Distance to the site's neighbours, change in volume per atom and density of states near the Fermi level of point defects in crystals that contain germanium

Values for distance to the site's neighbours, change in volume per atom and density of states near the Fermi level of 6 point defects in crystals that contain germanium come from PBE+D3(BJ) calculations run in GPAW.

```
crystal	crystal structure	defect	mean distance to neighbours (Å)	change in volume (%)	DOS within 0.4 eV of the Fermi level (states/eV per atom)
ZrGeSeS3	P3m1	16.7% P	2.618	-2.3	0.277
Ge5Se3S7	P3m1	14.3% Cl	2.650	2.0	0.246
GePb3C2	P3m1	25% B	2.347	0.3	0.252
Si6GeC5	Pmm2	20% B	2.024	3.7	0.065
Ge2Se3S	P3m1	Sb-doped, cell of 24 atoms	2.537	1.8	0.341
GeSeS	P-3m1	Hf-doped, cell of 24 atoms	2.535	1.9	0.238
```

Crystals with a larger change in volume per atom mostly have a lower density of states near the Fermi level. An exception: Ge5Se3S7 with 14.3% Cl has a larger change in volume per atom than Hf-doped GeSeS (2.0 %, 1.9 %), and still its density of states near the Fermi level is higher (0.246 states/eV per atom, 0.238 states/eV per atom). The density of states near the Fermi level ranges from 0.065 states/eV per atom for Si6GeC5 with 20% B to 0.341 states/eV per atom for Sb-doped Ge2Se3S.